# Substitution energy and distance to the site's neighbours of point defects in crystals that contain calcium

For 6 point defects in crystals that contain calcium, the substitution energy and distance to the site's neighbours were calculated with SevenNet-l3i5+D3(BJ) in SevenNet, and the results are collected below.

```json
[
  {"crystal": "CaHF", "crystal structure": "half-Heusler", "defect": "La-doped, cell of 24 atoms", "substitution energy (eV)": -0.2, "mean distance to neighbours (Å)": 2.38},
  {"crystal": "CaCl2", "crystal structure": "R-3m", "defect": "Br-doped, cell of 48 atoms", "substitution energy (eV)": 0.4, "mean distance to neighbours (Å)": 2.89},
  {"crystal": "CaP", "crystal structure": "P-62m", "defect": "Sn-doped, cell of 36 atoms", "substitution energy (eV)": 1.6, "mean distance to neighbours (Å)": 2.45},
  {"crystal": "Ca3GeO", "crystal structure": "Pm-3m", "defect": "Cl-doped, cell of 40 atoms", "substitution energy (eV)": 4.0, "mean distance to neighbours (Å)": 2.54},
  {"crystal": "Ca3BN3", "crystal structure": "P4/mmm", "defect": "Si-doped, cell of 28 atoms", "substitution energy (eV)": 4.8, "mean distance to neighbours (Å)": 1.87},
  {"crystal": "Ca3PbO", "crystal structure": "Pm-3m", "defect": "P-doped, cell of 35 atoms", "substitution energy (eV)": 4.8, "mean distance to neighbours (Å)": 2.64}
]
```

In this table, the distance to the site's neighbours and the substitution energy show no clear relation to each other.

Each defect is neutral, and its energy assumes that atoms are exchanged with the pure elements.